Using PBEsol in GPAW, we calculate the formation energy and median optical transition energy for each of 14 crystals of four elements. The table shows the values.

| crystal | structure | formation energy (eV/atom) | median optical transition energy (eV) |
|---|---|---|---|
| MgPb2SeS2 | I4/mmm | −0.7743 | 3.223 |
| ZrTiPb2O6 | P4/mmm | −2.4053 | 5.420 |
| LaLu2YO6 | Pmn2_1 | −3.5408 | 8.258 |
| KNa3H4S4 | P1 | −0.7118 | 7.447 |
| Ba2ZrTiO6 | P4/mmm | −3.2744 | 7.248 |
| Sr2SiGeO6 | P4/mmm | −2.5807 | 10.155 |
| CaMg2SbN | P4/mmm | −0.8199 | 2.693 |
| AlGaTeS2 | Imm2 | −0.7133 | 5.127 |
| CuSiBiS | R3m | −0.0562 | 2.847 |
| Mg4ZnCdO6 | P-3m1 | −2.2241 | 9.119 |
| CuSiAsS | R3m | −0.2951 | 3.704 |
| Mg4ZnHgAs4 | P3m1 | −0.4047 | 2.833 |
| Mg4ZnHgO6 | P-3m1 | −2.0765 | 7.386 |
| ScAg2SbS4 | P2/m | −0.7004 | 2.671 |

We see median optical transition energy and formation energy move in opposite directions in most rows: a crystal with a higher median optical transition energy usually has a lower formation energy. The tendency does not hold for CuSiAsS and CaMg2SbN. Although CuSiAsS has the higher median optical transition energy of the two, 3.704 eV against 2.693 eV, its formation energy of −0.2951 eV/atom is higher than the −0.8199 eV/atom of CaMg2SbN. We split the table into the 6 crystals that contain oxygen and the others. The mean median optical transition energy is 7.931 eV for the first group and 3.818 eV for the second.